The following table gives maximum zone-centre phonon frequency without LO shift, mean nearest-neighbour distance and density of states near the Fermi level for 6 crystals of space group Pmma, as calculated by the unnamed code at the PBE level.

\begin{tabular}{lrrr}
\hline
crystal & max. phonon at Γ, no LO shift (cm⁻¹) & mean nearest-neighbour distance (Å) & DOS within 0.2 eV of the Fermi level (states/eV per atom) \\
\hline
ZnPb & 141 & 2.8988 & 0.4 \\
ZnIn & 157 & 2.8615 & 0.4 \\
MgZn & 261 & 2.8506 & 0.3 \\
ZnAl & 260 & 2.7527 & 0.4 \\
ZnCu & 221 & 2.5662 & 0.3 \\
Pt2SiGe & 323 & 2.5013 & 0.2 \\
\hline
\end{tabular}

Crystals with a larger mean nearest-neighbour distance tend to have a higher density of states near the Fermi level. The tendency does not hold for MgZn compared with ZnAl. Although MgZn has the larger mean nearest-neighbour distance (2.8506 Å, against 2.7527 Å for ZnAl), its density of states near the Fermi level of 0.3 states/eV per atom is lower than the 0.4 states/eV per atom of ZnAl.

Similar mean nearest-neighbour distance does not imply similar density of states near the Fermi level: ZnIn has 2.8615 Å and 0.4 states/eV per atom, MgZn has 2.8506 Å and 0.3 states/eV per atom. The largest mean nearest-neighbour distance in the table is that of ZnPb (2.8988 Å), the smallest that of Pt2SiGe (2.5013 Å).